## Table of films with (010) faces with density of states near the Fermi level and work function

For 18 films with (010) faces I calculated the density of states near the Fermi level and work function with r2SCAN, using VASP, and collected the results in the table below. The crystal structures were relaxed beforehand with PBE, not with the method used for these values.

| crystal | crystal structure | film | DOS within 0.2 eV of the Fermi level (states/eV per atom) | work function (eV) |
|---|---|---|---|---|
| PdTeSe(010) | P2_1/c | 12.8 Å | 0.59 | 4.94 |
| NiPdSiGe(010) | Pmn2_1 | 5.7 Å | 0.48 | 4.84 |
| W3Mo2(010) | Fmmm | 9.0 Å | 0.79 | 4.82 |
| Cr2AsP(010) | – | 7 Å, P at the surface | 0.38 | 4.79 |
| NiIrSi2(010) | Pmc2_1 | 12.0 Å | 0.33 | 4.67 |
| Ni3Pd2PtSi3(010) | Amm2 | 5.3 Å | 0.32 | 4.66 |
| Al2Ni3Sb2(010) | Cm | 3.9 Å | 0.63 | 4.58 |
| Fe3CoNi2(010) | C2/m | 5.4 Å | 0.84 | 4.58 |
| ZrSn2(010) | Fddd | 4.8 Å | 0.64 | 4.56 |
| CoNiCu(010) | Imm2 | 9.0 Å | 0.82 | 4.54 |
| TiVSi4(010) | P2_1/m | 3.6 Å | 0.46 | 4.50 |
| CoNiSiGe(010) | Pmc2_1 | 17.7 Å | 0.35 | 4.33 |
| CoNiSi2(010) | Pmc2_1 | 5.8 Å | 0.72 | 4.29 |
| LaNiC2(010) | Amm2 | 4.6 Å | 0.72 | 3.25 |
| HfTi3N4(010) | C2/m | 6.1 Å | 0.48 | 3.19 |
| ZrTa2C3(010) | Immm | 4.6 Å | 0.35 | 3.01 |
| LaSi(010) | Pnma | 6.0 Å | 1.00 | 2.96 |
| ZrTi2N3(010) | Immm | 4.4 Å | 0.53 | 2.51 |

In this set, PdTeSe(010) has the largest work function, 4.94 eV, and ZrTi2N3(010) the smallest, 2.51 eV. If you compare the density of states near the Fermi level column with the work function column, there is no clear pattern between them in this set. The 3 crystals that contain zirconium have a mean work function of 3.36 eV, and the rest have a mean of 4.33 eV.